Minimum direct gap, volume per atom and density of crystals of three elements from calculation

Calculations with AM05 in ABINIT provided the minimum direct gap, volume per atom and density of the 8 crystals of three elements listed here. The column with the mean atomic mass follows from the formula alone.

```json
[
  {"crystal": "GaAlN2", "structure": "P3m1", "minimum direct gap (eV)": 2.850, "volume per atom (Å³)": 11.0, "mean atomic mass (u)": 31.18, "density (g/cm³)": 4.712},
  {"crystal": "Ga2AsP", "structure": "P-4m2", "minimum direct gap (eV)": 1.073, "volume per atom (Å³)": 21.4, "mean atomic mass (u)": 61.34, "density (g/cm³)": 4.749},
  {"crystal": "KBaF3", "structure": "cubic perovskite", "minimum direct gap (eV)": 4.509, "volume per atom (Å³)": 20.4, "mean atomic mass (u)": 46.68, "density (g/cm³)": 3.806},
  {"crystal": "Al5As2P3", "structure": "I-4m2", "minimum direct gap (eV)": 1.502, "volume per atom (Å³)": 21.5, "mean atomic mass (u)": 37.77, "density (g/cm³)": 2.916},
  {"crystal": "MgZnO2", "structure": "P-4m2", "minimum direct gap (eV)": 2.003, "volume per atom (Å³)": 11.9, "mean atomic mass (u)": 30.42, "density (g/cm³)": 4.259},
  {"crystal": "Al5GaN6", "structure": "R3", "minimum direct gap (eV)": 3.715, "volume per atom (Å³)": 10.6, "mean atomic mass (u)": 24.06, "density (g/cm³)": 3.768},
  {"crystal": "TaIrGe", "structure": "half-Heusler", "minimum direct gap (eV)": 1.627, "volume per atom (Å³)": 17.6, "mean atomic mass (u)": 148.60, "density (g/cm³)": 14.015},
  {"crystal": "Ca3BiN", "structure": "Pm-3m", "minimum direct gap (eV)": 0.306, "volume per atom (Å³)": 22.9, "mean atomic mass (u)": 68.64, "density (g/cm³)": 4.979}
]
```

In general, the volume per atom is smaller where the minimum direct gap is larger. KBaF3 and GaAlN2 run against this tendency. The minimum direct gap is 4.509 eV for KBaF3 and 2.850 eV for GaAlN2, but the volume per atom of KBaF3, 20.4 Å³, is larger than that of GaAlN2, 11.0 Å³. Of the crystals listed, KBaF3 has the largest minimum direct gap (4.509 eV) and Ca3BiN the smallest (0.306 eV).